Calculations with PBEsol in Quantum ESPRESSO gave the surface energy and maximum atomic spin moment shown here for 13 films that contain chromium.

| crystal | crystal structure | film | surface energy (J/m²) | max. spin moment of an atom (μB) |
|---|---|---|---|---|
| Cr3Te2Se(11-20) | P-6m2 | 5.7 Å | 0.6 | 3.6 |
| CrSb(11-20) | NiAs type | 5.9 Å | 1.3 | 3.2 |
| CrF2(010) | P2_1/c | 6.9 Å | 0.9 | 3.1 |
| CrFeTe2(10-10) | P-3m1 | 13.9 Å | 0.8 | 3.0 |
| NaCrSe2(11-20) | R-3m | 7.4 Å | 0.7 | 2.8 |
| CrAgS2(11-20) | R3m | 5.2 Å | 0.8 | 2.7 |
| CrFe4(100) | C2/m | 11.4 Å | 3.0 | 2.5 |
| ZrTi3CrN5(110) | I4mm | 8.6 Å | 1.3 | 2.4 |
| CrFeAs2(010) | Pmc2_1 | 6.0 Å | 2.0 | 2.0 |
| CrCo2Pd3O6(010) | C2/m | 4.3 Å | 1.6 | 1.9 |
| Nb2CrCN2(001) | Immm | 9.2 Å | 2.0 | 1.9 |
| ZrCrCN(11-20) | P3m1 | 4.5 Å | 2.0 | 1.3 |
| CrB2(11-20) | P6/mmm | 7.4 Å | 2.8 | 0.6 |

The maximum atomic spin moment is largest for Cr3Te2Se(11-20) (3.6 μB) and smallest for CrB2(11-20) (0.6 μB). Crystals with a higher surface energy tend to have a smaller maximum atomic spin moment. The tendency does not hold in every case. Compare CrFe4(100) and CrCo2Pd3O6(010): the former has the higher surface energy (3.0 J/m² against 1.6 J/m²), but its maximum atomic spin moment is larger (2.5 μB against 1.9 μB).